The band gaps of 12 crystals that contain oxygen appear in the table that follows. They come from calculations with WC, carried out in SIESTA. It should be borne in mind that the atomic positions and cell shapes come from a prior relaxation with PBEsol. We should add that the mean atomic mass comes from the formula of each crystal rather than from the calculations.

| crystal | structure | band gap (eV) | mean atomic mass (u) |
|---|---|---|---|
| Ba2CuHgO4 | P4/mmm | 0.000 | 75.3 |
| ZrHf3O8 | Cmmm | 3.404 | 62.9 |
| HfSnO4 | P-4m2 | 1.794 | 60.2 |
| Ba2HfTiO6 | P4/mmm | 2.288 | 59.7 |
| BaVO3 | cubic perovskite | 0.000 | 47.3 |
| La2AlFeO6 | P4/mmm | 0.000 | 45.7 |
| TaNb2VO8 | Pm | 0.000 | 45.5 |
| K2NbSbO6 | P4/mmm | 0.270 | 38.9 |
| MnZnO2 | P-6m2 | 0.000 | 38.1 |
| SrSc2TiO6 | Pmc2_1 | 2.254 | 32.1 |
| AlCuO2 | R-3m | 1.985 | 30.6 |
| Ti2N2O | Cmc2_1 | 2.083 | 27.9 |

With band gaps of 2.288 eV and 2.254 eV, Ba2HfTiO6 and SrSc2TiO6 are close in band gap. Their mean atomic masses, however, are 59.7 u and 32.1 u respectively. Knowing the band gap of a crystal in this table tells us little about its mean atomic mass. Averaged over the 3 crystals that contain hafnium, the band gap comes to 2.495 eV, compared with 0.732 eV for the rest. As a rule, WC gives band gaps that are smaller than those measured.